Point defects in crystals that contain titanium: maximum atomic spin moment and maximum gap near the Fermi level

For 9 point defects in crystals that contain titanium, the maximum atomic spin moment and maximum gap near the Fermi level were calculated at the PBE level in CP2K. The results are tabulated below.

| crystal | crystal structure | defect | max. spin moment of an atom (μB) | max. gap near the Fermi level (eV) |
|---|---|---|---|---|
| TiSnO4 | I-4m2 | In-doped, cell of 30 atoms | 0.15 | 2.1 |
| BaTiFe2O6 | R3 | Ta-doped, cell of 40 atoms | 3.90 | 0.9 |
| K2TiF6 | P-3m1 | F interstitial, cell of 28 atoms | 0.38 | 3.6 |
| Hf2TiVO8 | Pm | V-on-Hf antisite (site 2 of 2), cell of 24 atoms | 1.05 | 2.1 |
| ZrTi2Pb3O9 | Pmm2 | 11.1% N | 0.73 | 1.4 |
| NaTiSi2O6 | C2/c | Ti vacancy, cell of 39 atoms | 0.00 | 2.3 |
| TiSnPb2O6 | I4mm | 8.33% F | 0.76 | 1.1 |
| Ba2TiSnO6 | P4mm | N-doped, cell of 40 atoms | 0.83 | 1.6 |
| Ba2ZrTiO6 | P4mm | 8.33% N | 0.85 | 1.1 |

The maximum atomic spin moment ranged from 0.00 μB for the Ti vacancy in NaTiSi2O6 to 3.90 μB for Ta-doped BaTiFe2O6. As a rule, where the maximum gap near the Fermi level was larger, the maximum atomic spin moment was smaller. The V-on-Hf antisite in Hf2TiVO8 and TiSnPb2O6 with 8.33% F went against this trend. The V-on-Hf antisite in Hf2TiVO8 had the larger maximum gap near the Fermi level of the two (2.1 eV against 1.1 eV), yet its maximum atomic spin moment was larger: 1.05 μB against 0.76 μB. The mean maximum atomic spin moment was 1.86 μB among the 3 crystals that contain barium and 0.51 μB among the rest.